Comparing maximum atomic spin moment and gap between filled and empty levels across point defects in crystals that contain silicon

This table gives calculated maximum atomic spin moment and gap between filled and empty levels for 10 point defects in crystals that contain silicon. All values come from mBJ calculations that we run in VASP. The crystal structures come from an earlier relaxation with r2SCAN.

| crystal | crystal structure | defect | max. spin moment of an atom (μB) | gap between filled and empty levels (eV) |
|---|---|---|---|---|
| SiGe2SnO8 | P2 | Ge vacancy (site 2 of 2), cell of 23 atoms | 0.79 | 0.945 |
| SiGe5N8 | Pm | Ge vacancy (site 1 of 5), cell of 27 atoms | 0.62 | 2.095 |
| Al2Ga2SiO8 | Cm | 6.25% N | 0.60 | 4.415 |
| Si3Ge3N8 | Pm | C-doped, cell of 28 atoms | 0.44 | 2.756 |
| SiGeO4 | C222_1 | P-doped, cell of 24 atoms | 0.42 | 4.433 |
| Si5SnN8 | R-3m | N vacancy (next to 4 Si), cell of 27 atoms | 0.25 | 0.745 |
| SiC | zinc blende | B-doped, cell of 54 atoms | 0.21 | 0.000 |
| AlAgSiO4 | I-4 | B-doped, cell of 35 atoms | 0.16 | 0.094 |
| Si5GeN8 | I-4 | 20% In | 0.15 | 0.000 |
| Zr3Si3N8 | R3 | N vacancy (next to 3 Si), cell of 27 atoms | 0.09 | 0.000 |

For the gap between filled and empty levels, we find a mean of 2.472 eV among the 4 crystals that contain oxygen and a mean of 0.933 eV among the others. Most crystals follow one pattern here: the larger the gap between filled and empty levels, the larger the maximum atomic spin moment. Compared with the Ge vacancy in SiGe2SnO8, P-doped SiGeO4 goes against the trend. It has a larger gap between filled and empty levels, 4.433 eV instead of 0.945 eV, and still its maximum atomic spin moment of 0.42 μB is smaller than the 0.79 μB of the Ge vacancy in SiGe2SnO8.